# Computed maximum gap near the Fermi level, outward shift of the neighbours and maximum shift of a host atom for oxygen vacancies

In this section I turn to 10 oxygen vacancies. Their maximum gap near the Fermi level, outward shift of the neighbours and maximum shift of a host atom, as listed below, come from calculations with r2SCAN that I carried out in VASP 6.6.1.

```
crystal    crystal structure                                               defect  max. gap near the Fermi level (eV)  mean outward shift of neighbours (Å)  max. shift of a host atom (Å)
Ba2HfTiO6               P4mm           O vacancy (next to 1 Ti), cell of 29 atoms                                 2.4                                 0.358                            0.4
SiGe3O8                 Immm            O vacancy (site 1 of 3), cell of 35 atoms                                 2.4                                -0.052                            0.2
GeO2                P4_2/mnm                          O vacancy, cell of 23 atoms                                 1.8                                -0.055                            0.1
MgZnO2              I4_1/amd                          O vacancy, cell of 31 atoms                                 1.9                                -0.063                            0.4
Ta8Ag2O21               C2/m            O vacancy (site 1 of 8), cell of 30 atoms                                 1.3                                -0.263                            0.7
Sr2PdO3                 Immm           O vacancy (next to 2 Pd), cell of 29 atoms                                 0.6                                -0.277                            0.3
ZnCdO2                  P3m1  O vacancy (next to 3 Cd and 1 Zn), cell of 35 atoms                                 1.2                                -0.204                            0.3
LuScTa2O8                 C2            O vacancy (site 1 of 4), cell of 23 atoms                                 2.6                                -0.015                            0.1
Au2O3                   Fdd2            O vacancy (2-fold site), cell of 29 atoms                                 0.9                                -0.176                            0.2
CaSeO4                I4_1/a                          O vacancy, cell of 23 atoms                                 3.7                                -0.115                            0.2
```

A larger outward shift of the neighbours goes, in most cases, with a larger maximum gap near the Fermi level. I note an exception in the O vacancy in Ba2HfTiO6 and the O vacancy in CaSeO4. Although the O vacancy in Ba2HfTiO6 has a larger outward shift of the neighbours (0.358 Å) than the O vacancy in CaSeO4 (-0.115 Å), its maximum gap near the Fermi level of 2.4 eV is smaller than the 3.7 eV found for the O vacancy in CaSeO4. The largest maximum gap near the Fermi level in the table belongs to the O vacancy in CaSeO4 and the smallest to the O vacancy in Sr2PdO3.